Computed mean nearest-neighbour distance, density and density of states near the Fermi level for elemental crystals

Using VASP 6.6.1 at the PBEsol+SOC level, I obtained the mean nearest-neighbour distance, density and density of states near the Fermi level for 8 elemental crystals, as tabulated below.

| crystal | mean nearest-neighbour distance (Å) | density (g/cm³) | DOS within 0.2 eV of the Fermi level (states/eV per atom) |
|---|---|---|---|
| Ge (diamond) | 2.4688 | 5.2 | 0.0 |
| Sn (diamond) | 2.8356 | 5.6 | 0.1 |
| Ag (bcc) | 2.7916 | 10.7 | 0.3 |
| Mg (bcc) | 3.0764 | 1.8 | 0.4 |
| Zr (hcp) | 3.1510 | 6.7 | 1.0 |
| Ir (hcp) | 2.7111 | 22.5 | 1.2 |
| Zr (bcc) | 3.0486 | 6.9 | 1.7 |
| Ti (bcc) | 2.7782 | 4.8 | 2.2 |

The density of states near the Fermi level ranges from 0.0 states/eV per atom for Ge to 2.2 states/eV per atom for Ti. The density of states near the Fermi level does not follow the mean nearest-neighbour distance in any clear way here. A nearly identical mean nearest-neighbour distance (2.7916 Å for Ag, 2.7782 Å for Ti) does not imply a similar density of states near the Fermi level: the values are 0.3 states/eV per atom and 2.2 states/eV per atom.